Listed below are 9 crystals that contain aluminium together with their volume per atom and formation energy. These quantities were computed at the SevenNet-0 level, and SevenNet 0.13.0 was used for all calculations.

| crystal | volume per atom (Å³) | formation energy (eV/atom) |
|---|---|---|
| Mg4AlSb (R-3m) | 26.0 | -0.09 |
| InAlN2 (R-3m) | 10.8 | -0.38 |
| Al3InO6 (Pm) | 11.1 | -2.46 |
| AlNi4Si (P-6m2) | 11.2 | -0.52 |
| TiAl4C4 (P-3m1) | 11.3 | -0.29 |
| AlIn3 (Cu3Au type) | 25.1 | 0.12 |
| Al5GaAs6 (P3m1) | 23.5 | -0.47 |
| Al9Ir2 (P2_1/c) | 16.4 | -0.53 |
| GaAlSb2 (P-4m2) | 30.2 | -0.17 |

The volume per atom ranges from 10.8 Å³ for InAlN2 to 30.2 Å³ for GaAlSb2. On the whole, crystals with a larger volume per atom are found to have a higher formation energy. An exception is found for Al9Ir2 and InAlN2. The volume per atom of Al9Ir2 is larger (16.4 Å³ against 10.8 Å³), yet its formation energy is lower (-0.53 eV/atom against -0.38 eV/atom). Nearly the same volume per atom is calculated for Al3InO6 (11.1 Å³) and TiAl4C4 (11.3 Å³), while the values of the formation energy, -2.46 eV/atom and -0.29 eV/atom, are clearly different.